### Table of exciton binding energy and energy of the first bright exciton for crystals that contain oxygen

The calculations used HSE06+BSE as implemented in VASP. They were carried out for 8 crystals that contain oxygen. The table gives the resulting exciton binding energy and energy of the first bright exciton. Before these calculations, all structures were relaxed with r2SCAN. The mean atomic mass depends only on the formula. It is not an output of the calculations.

```
crystal           binding energy of the lowest direct exciton (eV)  first bright exciton (eV)  mean atomic mass (u)
CO2 (P4_12_12)                                                 0.9                       8.25                    15
Mg6ZnO7 (I4/mmm)                                               0.6                       5.10                    23
YPO4 (I4_1/amd)                                                1.0                       7.15                    31
TaNbAl2O8 (P2)                                                 0.9                       4.50                    38
Ta2O5 (C2/c)                                                   0.5                       4.41                    63
SrBi2O6 (P-31m)                                                0.6                       2.50                    67
HfO2 (P2_1/c)                                                  0.6                       5.14                    70
Ba2PbO4 (I4/mmm)                                               0.4                       2.48                    78
```

Crystals with a larger exciton binding energy mostly have a higher energy of the first bright exciton as well. Compare TaNbAl2O8 with HfO2. TaNbAl2O8 has the larger exciton binding energy of the two, 0.9 eV against 0.6 eV. Its energy of the first bright exciton is still lower, 4.50 eV against 5.14 eV. This pair is an exception. No crystal in the table exceeds the energy of the first bright exciton of CO2, which is 8.25 eV. None falls below that of Ba2PbO4, which is 2.48 eV.